### Table of volume per atom, electronic permittivity and static permittivity for crystals that contain zinc

The following 10 crystals that contain zinc were calculated with PBEsol, using VASP 6.6.1. For each crystal the table shows the volume per atom, electronic permittivity and static permittivity.

| crystal | structure | volume per atom (Å³) | electronic relative permittivity | static relative permittivity |
|---|---|---|---|---|
| Mg3Zn2CdS6 | C2 | 21.72 | 5.03 | 7.89 |
| ZnBeTeSe | P3m1 | 22.36 | 7.38 | 9.31 |
| ZnGa4CdO8 | F-43m | 10.98 | 4.39 | 11.60 |
| ZnBeSe2 | R3m | 19.65 | 6.67 | 9.06 |
| ZnBe2CdO4 | Pm | 9.80 | 4.41 | 10.73 |
| SrZn2O3 | Immm | 12.27 | 4.64 | 24.68 |
| Mg3ZnO4 | Cmmm | 9.44 | 3.59 | 12.68 |
| MgZn2Te2Se | I-4m2 | 27.67 | 7.39 | 10.19 |
| ZnSiO3 | Pnma | 8.32 | 4.07 | 19.58 |
| MgZnW2O8 | P2 | 10.96 | 4.94 | 16.04 |

Crystals with a larger volume per atom mostly have a higher electronic permittivity as well, though this is a tendency and not a strict rule. Compare Mg3Zn2CdS6 with ZnBeSe2. Although Mg3Zn2CdS6 has the larger volume per atom (21.72 Å³ versus 19.65 Å³), its electronic permittivity of 5.03 is lower than the 6.67 of ZnBeSe2. The mean volume per atom is 10.29 Å³ for the 6 crystals that contain oxygen and 22.85 Å³ for all others.